The elastic constant C11, shear modulus and formation energy of crystals of space group P-62m from calculation

We calculated the elastic constant C11, shear modulus and formation energy of 11 crystals of space group P-62m with PBEsol in VASP. The table collects the results.

| crystal | C11 (GPa) | shear modulus (GPa) | formation energy (eV/atom) |
|---|---|---|---|
| NiRu2 | 504.87 | 137.25 | 0.111 |
| NbWSi | 408.61 | 124.21 | -0.493 |
| LiRuP | 326.98 | 77.08 | -0.646 |
| TiNbSi | 303.16 | 94.17 | -0.728 |
| Pt2Si | 281.43 | 44.86 | -0.669 |
| InPd5 | 266.85 | 54.20 | -0.309 |
| Cu2Si | 251.73 | 36.53 | -0.050 |
| Zr3Al3Cu2Rh | 217.65 | 66.83 | -0.592 |
| Ca3Ag3As2P | 128.33 | 43.82 | -0.805 |
| CaLiP | 97.06 | 43.44 | -1.060 |
| Mg4AsCl5 | 45.70 | 10.93 | -1.461 |

In general, the shear modulus is higher for crystals whose elastic constant C11 is higher. Compared with Zr3Al3Cu2Rh, Pt2Si has the higher elastic constant C11 (281.43 GPa against 217.65 GPa), yet its shear modulus is lower, at 44.86 GPa against 66.83 GPa. The elastic constant C11 is highest for NiRu2 (504.87 GPa) and lowest for Mg4AsCl5 (45.70 GPa).